This section collects density and Fermi velocity for 16 crystals that contain nickel. All values are my own PBEsol results from VASP 6.6.1.

\begin{tabular}{lrr}
\hline
crystal & density (g/cm³) & mean Fermi velocity (×10⁵ m/s) \\
\hline
Lu2NiIr (Heusler) & 14.005 & 6.4 \\
NiCuAgPt (Pmmm) & 13.287 & 4.3 \\
NiCu2Pt (R-3m) & 12.861 & 4.3 \\
TiNi2Pt (Heusler) & 11.818 & 2.7 \\
Co3Ni (P4/mmm) & 9.437 & 3.1 \\
Ni3Cu (I4/mmm) & 9.396 & 2.1 \\
NiCuSn (I4mm) & 9.383 & 7.3 \\
NiCu (Pmmn) & 9.382 & 2.3 \\
FeCoNi2 (I-4m2) & 9.119 & 2.6 \\
FeCo2Ni (P2/m) & 9.117 & 3.0 \\
CoNiGe2 (Pmm2) & 8.662 & 3.4 \\
AlNi3 (Fm-3m) & 7.696 & 3.1 \\
TiZn2Ni (Heusler) & 7.592 & 2.9 \\
AlCoNi (half-Heusler) & 6.018 & 1.7 \\
LiNiSO (R3m) & 4.279 & 2.7 \\
Al3Ni (C2/m) & 4.163 & 6.6 \\
\hline
\end{tabular}

Of all entries, Lu2NiIr shows the highest density (14.005 g/cm³) and Al3Ni the lowest (4.163 g/cm³). There is no evident tendency linking density and Fermi velocity among these entries. Although the density of Ni3Cu (9.396 g/cm³) is close to that of NiCuSn (9.383 g/cm³), their values of Fermi velocity, 2.1 ×10⁵ m/s and 7.3 ×10⁵ m/s, are well separated. Mean density: 12.655 g/cm³ for the 3 crystals that contain platinum, 8.327 g/cm³ for the rest.